For 7 crystals of four elements, the effective electron mass, effective hole mass and minimum direct gap were calculated with r2SCAN using GPAW. The results are given in the table. Structural relaxation was carried out beforehand with PBE+D3(BJ).

| crystal | electron mass (mₑ) | hole mass (mₑ) | minimum direct gap (eV) |
|---|---|---|---|
| W3MoTe4Se4 (Pmm2) | 0.589 | 1.11 | 1.0 |
| Al2Se2BrCl (Pmm2) | 0.986 | 0.47 | 1.9 |
| ZrHf3Se4S4 (P3m1) | 0.542 | 0.32 | 1.0 |
| Ga4In4Se7S (P3m1) | 0.122 | 0.24 | 0.9 |
| W2Mo2SeS7 (P3m1) | 0.685 | 0.82 | 1.1 |
| BiSbTeSe2 (R3m) | 0.145 | 0.13 | 0.6 |
| Ga2In2Se3S (P3m1) | 0.132 | 0.26 | 1.0 |

With some exceptions, the crystals with a larger minimum direct gap are also those with a larger effective electron mass. One deviation concerns Ga4In4Se7S and BiSbTeSe2: with 0.9 eV against 0.6 eV, Ga4In4Se7S has the larger minimum direct gap, yet its effective electron mass, 0.122 mₑ, is smaller than the 0.145 mₑ of BiSbTeSe2. The minimum direct gap ranges from 0.6 eV for BiSbTeSe2 to 1.9 eV for Al2Se2BrCl.